The table below gives the band gap, ionisation energy and electron affinity of 9 films that contain selenium, calculated with PBE in CP2K. The structures used here had already been relaxed with another method, PBEsol.

| crystal | crystal structure | film | band gap (eV) | ionisation energy (eV) | electron affinity (eV) |
|---|---|---|---|---|---|
| La2SeO2(11-20) | P-3m1 | 4.0 Å | 2.49 | 4.4 | 1.91 |
| BaSeO3(010) | P2_1/m | 11.3 Å | 3.49 | 6.1 | 2.60 |
| Zn2SeS(11-20) | P3m1 | 5.8 Å | 2.59 | 6.0 | 3.44 |
| Sn2Pb3Te4Se(100) | I4mm | 4.5 Å | 0.98 | 4.6 | 3.64 |
| Cd4Te2SeS(010) | Cm | 8.8 Å | 1.48 | 5.5 | 4.02 |
| Cd2Hg3Te3Se2(100) | Imm2 | 9.0 Å | 0.93 | 5.0 | 4.10 |
| Cd3Hg3TeSe2S3(10-10) | P31m | 6.4 Å | 1.52 | 5.7 | 4.14 |
| Hg5Te2Se2S(11-20) | R3m | 6.6 Å | 0.91 | 5.1 | 4.16 |
| Sn4Pb2Te3Se3(110) | P2/m | 3.8 Å | 0.21 | 4.4 | 4.17 |

Here electron affinity and band gap tend to go in opposite directions: where the electron affinity is larger, the band gap is mostly smaller. A counterexample is Cd3Hg3TeSe2S3(10-10), which has a larger electron affinity than Sn2Pb3Te4Se(100) (4.14 eV against 3.64 eV) and still a band gap that is larger (1.52 eV against 0.98 eV).